This table collects calculated values of distance to the site's neighbours and change in volume per atom for 15 point defects in crystals that contain carbon. The calculations used PET-OMAD-S as implemented in UPET.

| crystal | crystal structure | defect | mean distance to neighbours (Å) | change in volume (%) |
|---|---|---|---|---|
| ZnCdC2O6 | R-3 | 25% Ga | 1.764 | 4.92 |
| Si7SnC8 | Cm | 6.25% N | 1.946 | -0.50 |
| Si3Ge3Sn2C2 | Cm | B-doped, cell of 30 atoms | 1.968 | 0.61 |
| Si3GeC2 | Pmm2 | Ga-doped, cell of 24 atoms | 2.097 | 0.49 |
| Ti3AlC2 | P6_3/mmc | 16.7% Nb | 2.138 | 0.92 |
| WSiC2 | P6_3mc | In-doped, cell of 32 atoms | 2.166 | 3.09 |
| NbC | rock salt | V-doped, cell of 32 atoms | 2.171 | -1.16 |
| TiWCS | P-6m2 | Ta-doped, cell of 32 atoms | 2.173 | 0.29 |
| TaNb3C4 | Pmm2 | V-doped, cell of 32 atoms | 2.183 | -1.11 |
| TiNbAlC | P-3m1 | 25% Zr | 2.239 | 2.14 |
| Si3C | P-4m2 | 3.33% P, +1.2% biaxial strain in the (001) plane | 2.259 | -0.75 |
| Ta2WMoC4 | Amm2 | P-doped, cell of 24 atoms | 2.353 | 3.33 |
| ZrNb3C4 | R-3m | 6.25% P | 2.431 | 2.71 |
| Hf2CN | C2 | Se-doped, cell of 36 atoms | 2.505 | 3.34 |
| Si6SnC | R3m | Bi-doped, cell of 32 atoms | 2.548 | 0.77 |

In these data, the distance to the site's neighbours and the change in volume per atom appear unrelated. With a distance to the site's neighbours of 2.239 Å, TiNbAlC with 25% Zr is close to Si3C with 3.33% P at 2.259 Å. Its change in volume per atom of 2.14 %, however, lies well apart from the -0.75 % of Si3C with 3.33% P. Among these crystals, ZnCdC2O6 with 25% Ga reaches the largest change in volume per atom. The crystal with the smallest change in volume per atom is V-doped NbC.